Point defects in crystals that contain selenium: distance to the site's neighbours and change in volume per atom

Below you will find 12 point defects in crystals that contain selenium. Their distance to the site's neighbours and change in volume per atom were computed with MACE-MPA-0+D3(BJ) in MACE 0.3.16.

```json
[
  {"crystal": "Bi2Se3", "crystal structure": "R-3m", "defect": "16.7% As", "mean distance to neighbours (Å)": 2.8219, "change in volume (%)": -1.1},
  {"crystal": "GaIn3TeSe3", "crystal structure": "P3m1", "defect": "16.7% As", "mean distance to neighbours (Å)": 2.6264, "change in volume (%)": -1.0},
  {"crystal": "In2TeSe", "crystal structure": "R3m", "defect": "7.14% Zn, −4.5% biaxial strain in the (0001) plane", "mean distance to neighbours (Å)": 2.6484, "change in volume (%)": -0.9},
  {"crystal": "MoSe2", "crystal structure": "P6_3/mmc", "defect": "As-doped, cell of 24 atoms", "mean distance to neighbours (Å)": 2.5464, "change in volume (%)": -0.6},
  {"crystal": "W3MoSe8", "crystal structure": "P-6m2", "defect": "As-doped, cell of 36 atoms", "mean distance to neighbours (Å)": 2.5405, "change in volume (%)": -0.4},
  {"crystal": "W4Se3S5", "crystal structure": "P3m1", "defect": "Mo-doped, cell of 36 atoms", "mean distance to neighbours (Å)": 2.4660, "change in volume (%)": 0.0},
  {"crystal": "Cd3TeSe2", "crystal structure": "P3m1", "defect": "As-doped, cell of 54 atoms", "mean distance to neighbours (Å)": 2.5848, "change in volume (%)": 0.1},
  {"crystal": "MgZnSe2", "crystal structure": "R3m", "defect": "Li-doped, cell of 28 atoms", "mean distance to neighbours (Å)": 2.4702, "change in volume (%)": 0.3},
  {"crystal": "GaIn3Se3S", "crystal structure": "P3m1", "defect": "16.7% Cd", "mean distance to neighbours (Å)": 2.5912, "change in volume (%)": 0.3},
  {"crystal": "WMoSe4", "crystal structure": "P-3m1", "defect": "Bi-doped, cell of 36 atoms", "mean distance to neighbours (Å)": 2.8221, "change in volume (%)": 0.8},
  {"crystal": "WMoSe2S2", "crystal structure": "P-6m2", "defect": "25% As, +1.5% biaxial strain in the (0001) plane", "mean distance to neighbours (Å)": 2.5643, "change in volume (%)": 0.9},
  {"crystal": "PtSnSeS3", "crystal structure": "P3m1", "defect": "Bi-doped, −0.8% biaxial strain in the (0001) plane, cell of 24 atoms", "mean distance to neighbours (Å)": 3.0346, "change in volume (%)": 1.5}
]
```

We do not see any clear link between distance to the site's neighbours and change in volume per atom for these crystals. The distance to the site's neighbours of Bi2Se3 with 16.7% As (2.8219 Å) is very close to that of Bi-doped WMoSe4 (2.8221 Å). Their change in volume per atom, -1.1 % and 0.8 %, is clearly different.